**Calculated maximum atomic spin moment and density of states near the Fermi level for point defects in crystals that contain vanadium**

Listed below are the maximum atomic spin moment and density of states near the Fermi level of 6 point defects in crystals that contain vanadium. All values were calculated with PBE using FLEUR.

| crystal | crystal structure | defect | max. spin moment of an atom (μB) | DOS within 0.4 eV of the Fermi level (states/eV per atom) |
|---|---|---|---|---|
| V6Ni16Si7 | Fm-3m | Sb-doped, cell of 29 atoms | 1.12 | 0.926 |
| Ti4VCN4 | R3m | 25% O | 1.22 | 0.513 |
| Ti2VCN2 | P-3m1 | Bi-doped, cell of 24 atoms | 1.16 | 0.452 |
| VB2 | P6/mmm | Fe-doped, cell of 24 atoms | 1.86 | 0.432 |
| ScVSi2S2 | P4mm | Cr-doped, cell of 24 atoms | 2.28 | 0.417 |
| Ta2VSi3C6 | P3m1 | 16.7% N | 0.55 | 0.409 |

No clear relation between the maximum atomic spin moment and the density of states near the Fermi level is seen in this table. A mean maximum atomic spin moment of 0.98 μB is found for the 3 crystals that contain carbon, compared with 1.75 μB for the rest.